The table lists the effective hole mass, effective electron mass and band gap of 13 crystals of two elements, calculated with GLLB-SC in GPAW 26.7.0. Input structures were relaxed with PBEsol in a separate step.

```
crystal,hole mass (mₑ),electron mass (mₑ),band gap (eV)
CdSe (wurtzite),0.26,0.10,1.5
BP (zinc blende),0.28,0.31,1.8
As3N5 (Imm2),1.60,0.25,2.2
GeC (zinc blende),0.34,0.33,2.7
Cs3Sb (Fm-3m),0.98,0.46,2.7
AlP (wurtzite),0.50,0.34,3.3
SbO2 (C2/c),1.67,0.83,3.6
BeSe (zinc blende),0.38,0.35,4.2
MgO (wurtzite),1.00,0.43,6.9
Al2O3 (R3m),0.89,0.42,7.3
Al2O3 (R-3c),1.08,0.43,9.6
CO2 (Ima2),3.79,1.17,10.9
BeO (wurtzite),1.17,0.59,11.3
```

CO2 has the largest effective hole mass in the table (3.79 mₑ), and CdSe has the smallest effective hole mass (0.26 mₑ). Crystals with a larger effective hole mass tend to have a larger effective electron mass.

For As3N5 and Al2O3 (R3m) the trend does not hold: As3N5 has the larger effective hole mass (1.60 mₑ, 0.89 mₑ for Al2O3 (R3m)), and its effective electron mass of 0.25 mₑ is smaller than the 0.42 mₑ of Al2O3 (R3m). Averaged over the 6 crystals that contain oxygen, the effective hole mass is 1.60 mₑ. The other crystals average 0.62 mₑ.